The table lists maximum atomic spin moments for 14 crystals that contain oxygen, calculated with HSEsol in the unnamed plane-wave code. All structures had been relaxed with PBEsol before these calculations. The mean atomic mass is derived from the formula rather than computed.

| crystal | structure | mean atomic mass (u) | max. spin moment of an atom (μB) |
|---|---|---|---|
| Sr2FeClO3 | P4/nmm | 44.9 | 3.868 |
| MgCd2CoO4 | Cm | 46.5 | 2.441 |
| ZrHfMo2O8 | C222 | 49.1 | 1.146 |
| Ba2Mn2Sb2O | P6_3/mmc | 92.0 | 3.844 |
| GaCuO2 | P3m1 | 41.3 | 0.093 |
| NbVO4 | P2_1/c | 34.6 | 1.476 |
| Sr4RuSbO8 | C2/m | 50.1 | 0.592 |
| InNi2AsO6 | R3 | 40.3 | 1.676 |
| La2Co2Se2O3 | I4/mmm | 66.8 | 2.473 |
| VGaCu4O8 | I-4m2 | 35.9 | 0.710 |
| BaSrVSbO6 | Pm | 49.4 | 0.521 |
| SrFeTeO | Cmcm | 71.8 | 3.257 |
| FeBO3 | R-3c | 22.9 | 4.120 |
| TiNb2VO8 | Cmm2 | 34.4 | 1.515 |

In this set, the maximum atomic spin moment does not follow the mean atomic mass in any clear way. The maximum atomic spin moment is largest for FeBO3, at 4.120 μB, and smallest for GaCuO2, at 0.093 μB.